The table lists the band gap, electron affinity and ionisation energy of 9 sheets that contain tellurium. All values were calculated with HSE06 in VASP. Before these calculations, the structures had been relaxed with r2SCAN+rVV10.

| crystal | form | band gap (eV) | electron affinity (eV) | ionisation energy (eV) |
|---|---|---|---|---|
| Ge4TeSe3 | 2 layers | 1.50 | 3.38 | 4.874 |
| Bi4Sb2Te8S | 2 layers | 0.87 | 4.43 | 5.300 |
| Ge2TeSe | single layer | 1.27 | 3.21 | 4.471 |
| SnBiSbTe4 | 2 layers | 0.73 | 4.33 | 5.054 |
| GeBi2Te4 | 2 layers | 1.10 | 4.14 | 5.241 |
| WTe2 | single layer | 1.46 | 3.55 | 5.012 |
| SnSb2Te4 | single layer | 0.86 | 4.20 | 5.056 |
| PbSb2Te4 | single layer | 1.13 | 4.23 | 5.357 |
| PbBi2Te4 | 2 layers | 1.08 | 4.30 | 5.376 |

Of all the crystals, Ge4TeSe3 has the largest band gap. It is 1.50 eV. At the other end stands SnBiSbTe4, with 0.73 eV. Crystals with a larger electron affinity mostly have a smaller band gap. PbBi2Te4 has a larger electron affinity than SnSb2Te4 (4.30 eV against 4.20 eV). Yet its band gap is larger: 1.08 eV against 0.86 eV. The mean band gap is 0.90 eV for the 4 crystals that contain antimony. For the others it is 1.28 eV. SnBiSbTe4 and PbBi2Te4 are almost alike in electron affinity, with 4.33 eV and 4.30 eV. In band gap they are clearly apart, with 0.73 eV and 1.08 eV.